The following table holds Young's modulus, density and elastic constant C13 of 13 crystals that contain carbon, as computed with PBE in the unnamed code.

```json
[
  {"crystal": "Si2Ge2SnC", "structure": "P3m1", "Young's modulus (GPa)": 70.1, "density (g/cm³)": 4.574, "C13 (GPa)": 55.65},
  {"crystal": "Ge2Sn3C", "structure": "P3m1", "Young's modulus (GPa)": 79.0, "density (g/cm³)": 5.620, "C13 (GPa)": 29.20},
  {"crystal": "Al2TeC", "structure": "R3m", "Young's modulus (GPa)": 95.0, "density (g/cm³)": 4.103, "C13 (GPa)": 21.64},
  {"crystal": "WC", "structure": "wurtzite", "Young's modulus (GPa)": 180.2, "density (g/cm³)": 12.831, "C13 (GPa)": 218.20},
  {"crystal": "Ti2Mo2CN", "structure": "I-4m2", "Young's modulus (GPa)": 232.9, "density (g/cm³)": 6.804, "C13 (GPa)": 121.65},
  {"crystal": "NbC", "structure": "WC type", "Young's modulus (GPa)": 259.7, "density (g/cm³)": 7.484, "C13 (GPa)": 133.95},
  {"crystal": "Si4PbC5", "structure": "R3m", "Young's modulus (GPa)": 324.6, "density (g/cm³)": 5.272, "C13 (GPa)": 51.44},
  {"crystal": "ZrHfCN", "structure": "P3m1", "Young's modulus (GPa)": 353.3, "density (g/cm³)": 9.880, "C13 (GPa)": 91.08},
  {"crystal": "ScNbC2", "structure": "R-3m", "Young's modulus (GPa)": 395.7, "density (g/cm³)": 5.705, "C13 (GPa)": 120.34},
  {"crystal": "ZrHfC2", "structure": "P4/mmm", "Young's modulus (GPa)": 410.6, "density (g/cm³)": 9.517, "C13 (GPa)": 104.01},
  {"crystal": "SiC", "structure": "R3m", "Young's modulus (GPa)": 431.7, "density (g/cm³)": 3.171, "C13 (GPa)": 52.14},
  {"crystal": "Zr3Ta2C5", "structure": "R-3m", "Young's modulus (GPa)": 460.9, "density (g/cm³)": 9.446, "C13 (GPa)": 148.34},
  {"crystal": "HfTaC2", "structure": "P4/mmm", "Young's modulus (GPa)": 490.9, "density (g/cm³)": 13.479, "C13 (GPa)": 123.25}
]
```

The density spans from 3.171 g/cm³ for SiC to 13.479 g/cm³ for HfTaC2. The table shows the elastic constant C13 mostly following the density: higher density, higher elastic constant C13. Compare ZrHfCN with Ti2Mo2CN: the density of ZrHfCN is higher (9.880 g/cm³ against 6.804 g/cm³), and still its elastic constant C13 is lower, at 91.08 GPa against 121.65 GPa. Mean density: 10.959 g/cm³ for the 3 crystals that contain hafnium, 6.501 g/cm³ for all others.